For this exercise we took 14 crystals that contain antimony and calculated their band gaps with HSE06, using VASP. The results are in the table. We did not relax the structures in this step. They had already been relaxed with LDA. The column with the mean atomic mass was taken from the formulas, not from the calculations.

\begin{tabular}{lrrr}
\hline
crystal & structure & mean atomic mass (u) & band gap (eV) \\
\hline
WSb2O6 & Aea2 & 58.2 & 1.9 \\
Ga4SbP3 & Amm2 & 61.7 & 1.0 \\
Al2SbAs & P3m1 & 62.7 & 1.2 \\
BiSbO4 & Cmcm & 65.8 & 3.3 \\
Al3BSb4 & P-4m2 & 72.3 & 0.8 \\
AlGaSbAs & R3m & 73.3 & 1.2 \\
AlInSbP & Cm & 73.6 & 1.7 \\
Ga6Sb2As3P & Pmm2 & 76.5 & 1.3 \\
Ga5InSbAs5 & P3m1 & 80.0 & 0.5 \\
GaAlSb2 & P3m1 & 85.1 & 1.0 \\
Ga3In2AuSb6 & P3m1 & 113.9 & 0.0 \\
Cs2LiSbI6 & P4/mmm & 115.6 & 0.0 \\
ScPtSb & half-Heusler & 120.6 & 1.0 \\
BiSb & zinc blende & 165.4 & 0.0 \\
\hline
\end{tabular}

Next we compared the mean atomic mass with the band gap. Crystals with a higher mean atomic mass mostly had a smaller band gap, though not in every case. Not all crystals followed this. Compared with Ga4SbP3, AlInSbP had a higher mean atomic mass, 73.6 u against 61.7 u, and still a larger band gap, 1.7 eV against 1.0 eV.